Crystals of space group P3m1 that contain selenium compared by band gap, density and lattice parameter a

Here we collect calculated band gap, density and lattice parameter a for 6 crystals of space group P3m1 that contain selenium. The calculations used r2SCAN+SOC and were run in the unnamed plane-wave code. Unlike the other columns, the mean atomic mass follows from the chemical formula and needs no calculation.

| crystal | band gap (eV) | density (g/cm³) | a (Å) | mean atomic mass (u) |
|---|---|---|---|---|
| NiTeSe | 0.0 | 7.05 | 3.713 | 88.42 |
| PdTeSe | 0.0 | 7.67 | 3.923 | 104.33 |
| PtTeSe | 0.0 | 9.30 | 3.901 | 133.88 |
| ZnCd2Se3 | 1.0 | 5.46 | 4.215 | 87.85 |
| Ca3SiSe | 1.1 | 2.63 | 4.695 | 45.46 |
| CaZrSeC | 1.2 | 3.51 | 4.271 | 55.57 |

Of all the crystals listed, Ca3SiSe has the largest lattice parameter a, at 4.695 Å. The smallest value belongs to NiTeSe, at 3.713 Å. Crystals with a larger band gap mostly have a larger lattice parameter a as well, though this is a tendency and not a strict rule.

Compare CaZrSeC with Ca3SiSe. Although CaZrSeC has the larger band gap (1.2 eV versus 1.1 eV), its lattice parameter a of 4.271 Å is smaller than the 4.695 Å of Ca3SiSe. Take the series NiTeSe 3.713 Å, PdTeSe 3.923 Å, PtTeSe 3.901 Å. Only one element is exchanged, going down its group, yet the lattice parameter a goes up at some steps and down at others.